# Calculated band gap, ionisation energy and electron affinity of films with (100) faces that contain fluorine

Each of the 6 films with (100) faces that contain fluorine in the table was calculated with PBE in ABINIT 10.8.3, and the columns give the resulting band gap, ionisation energy and electron affinity.

| crystal | crystal structure | film | band gap (eV) | ionisation energy (eV) | electron affinity (eV) |
|---|---|---|---|---|---|
| KAlF4(100) | – | 7 Å, F at the surface | 6.37 | 9.1 | 2.69 |
| MgZnF4(100) | P-42_1m | 7.1 Å | 4.58 | 8.9 | 4.29 |
| KAlClF3(100) | – | 7 Å, Cl at the surface | 5.12 | 7.8 | 2.68 |
| KAlHF3(100) | – | 7 Å, H at the surface | 5.58 | 7.2 | 1.62 |
| KAlBrF3(100) | – | 7 Å, Br at the surface | 4.44 | 7.0 | 2.57 |
| LiAgF2(100) | Pmn2_1 | 9.4 Å | 1.19 | 6.0 | 4.80 |

In this table, band gap and ionisation energy tend to rise together. Compare KAlHF3(100) and MgZnF4(100): the band gap is 5.58 eV for KAlHF3(100) and 4.58 eV for MgZnF4(100), yet the ionisation energy of KAlHF3(100), 7.2 eV, is lower than that of MgZnF4(100), 8.9 eV.